The following table contains calculated values of band gaps for 15 crystals that contain sulfur. The calculations were carried out in GPAW with LDA. A different method, PBE, had been used to relax the crystal structures before these calculations were made. It should be kept in mind that the mean atomic mass follows from the formula and is not a result of the calculations.

| crystal | structure | mean atomic mass (u) | band gap (eV) |
|---|---|---|---|
| AuSbS2 | C2/m | 96 | 0.00 |
| CaTi4S8 | R-3m | 38 | 0.00 |
| Zn3WS6 | Fm-3m | 57 | 0.00 |
| Mg4As2S | P4/mmm | 40 | 0.00 |
| ZnBe3Se2S2 | I4/mmm | 39 | 0.00 |
| Cd2SeS | R3m | 84 | 0.34 |
| Pb2TeS | Pm | 144 | 0.43 |
| Pb4Te2SeS | Pm | 149 | 0.52 |
| Al2CS | R3m | 25 | 0.85 |
| RbK5S6 | Amm2 | 39 | 1.23 |
| Bi2TeS2 | I4_1md | 122 | 1.28 |
| MgZnSeS | P3m1 | 50 | 1.41 |
| HgSO4 | F-43m | 49 | 1.49 |
| Ba3Se2S | P-6m2 | 100 | 1.91 |
| MgAl2S4 | spinel | 30 | 2.33 |

No clear relation between mean atomic mass and band gap can be seen in this table.

Calculations of this kind do not show whether all of these crystals can be made. Some of them exist only on paper.